Crystals of space group P2_1/c: Debye temperature and Poisson's ratio

The table below lists the Debye temperature and Poisson's ratio of 11 crystals of space group P2_1/c, calculated with SevenNet-l3i5 in SevenNet 0.13.0. The mean atomic mass listed in the table follows from the formula of each crystal and does not depend on the calculations.

```
crystal	elastic Debye temperature (K)	Poisson's ratio	mean atomic mass (u)
PdPtTe4	146.1	0.416	135.32
CoAgSb4	169.5	0.396	108.97
NiPtAs4	287.1	0.346	92.24
Ba2As2O5	246.3	0.275	56.06
HfNbO4	452.9	0.348	55.90
CdP4	253.9	0.368	47.26
YNbO4	542.8	0.302	40.97
NbAlO4	732.3	0.300	30.65
RbCOF3	163.4	0.344	28.41
YScAl2O6	576.0	0.299	28.38
NaBO2	418.6	0.293	16.45
```

The Poisson's ratio is highest for PdPtTe4, where it reaches 0.416, and lowest for Ba2As2O5, where it comes to 0.275. We can see a general tendency here: where the Poisson's ratio is higher, the mean atomic mass is mostly higher as well. Looking closely, RbCOF3 and Ba2As2O5 do not fit the pattern. The Poisson's ratio is 0.344 for RbCOF3 and 0.275 for Ba2As2O5, while the mean atomic mass is 28.41 u for RbCOF3 and 56.06 u for Ba2As2O5, so the mean atomic mass of RbCOF3 is lower. The 7 crystals that contain oxygen have a mean Poisson's ratio of 0.309, while the remaining ones average 0.382.